The table lists band gaps for 9 crystals of space group R-3m that contain oxygen, calculated with SCAN in GPAW. These calculations start from structures that had already been relaxed with PBEsol. The column for mean atomic mass is taken from the formula, not from the calculations.

| crystal | band gap (eV) | mean atomic mass (u) |
|---|---|---|
| ZrTiO4 | 2.02 | 33.8 |
| LiGaO2 | 4.70 | 27.2 |
| MgZnO2 | 3.30 | 30.4 |
| InCuO2 | 0.63 | 52.6 |
| ZrSiO4 | 2.03 | 30.6 |
| K2Sn2O3 | 1.30 | 51.9 |
| LiCoO2 | 2.41 | 24.5 |
| CoPdO2 | 0.00 | 49.3 |
| RbKSn2O3 | 1.23 | 58.6 |

There is a tendency for the mean atomic mass to be lower in crystals whose band gap is larger. Compare RbKSn2O3 with CoPdO2. With 1.23 eV, RbKSn2O3 has a larger band gap than CoPdO2 (0.00 eV), and still its mean atomic mass of 58.6 u is higher than that of CoPdO2, which is 49.3 u. The band gap ranges from 0.00 eV for CoPdO2 up to 4.70 eV for LiGaO2.